# Calculated Poisson's ratio, elastic constant C11 and mean nearest-neighbour distance for crystals of space group R3m

Here are the Poisson's ratio, elastic constant C11 and mean nearest-neighbour distance I got for 9 crystals of space group R3m. All values were calculated in UPET with PET-OMat-S+D3(BJ).

| crystal | Poisson's ratio | C11 (GPa) | mean nearest-neighbour distance (Å) |
|---|---|---|---|
| ScAsTeSe2 | 0.237 | 88 | 2.72 |
| Al4TeSe2S | 0.237 | 87 | 2.47 |
| In4Se3S | 0.286 | 63 | 2.63 |
| In4As3P | 0.293 | 97 | 2.61 |
| In7Sb3As4 | 0.319 | 78 | 2.69 |
| Mg2PCl | 0.340 | 81 | 2.45 |
| Mg2AsBr | 0.346 | 62 | 2.56 |
| Mg2PBr | 0.350 | 68 | 2.48 |
| MgZnCd3Te5 | 0.361 | 60 | 2.75 |

A close pair in elastic constant C11 was In4Se3S and Mg2AsBr, at 63 GPa and 62 GPa. Their Poisson's ratio was not close at all: 0.286 and 0.346. There was a general tendency for a higher elastic constant C11 to go with a lower Poisson's ratio.

One exception was Mg2PCl: its elastic constant C11 was higher than that of In4Se3S (81 GPa against 63 GPa), yet its Poisson's ratio was higher (0.340 against 0.286). I found a further exception in In4As3P compared with Al4TeSe2S. The elastic constant C11 of In4As3P was higher (97 GPa vs. 87 GPa), but the Poisson's ratio of In4As3P was higher (0.293 vs. 0.237). I split the table into the 3 crystals that contain selenium and the remainder. The mean Poisson's ratio was 0.253 for the first group and 0.335 for the second.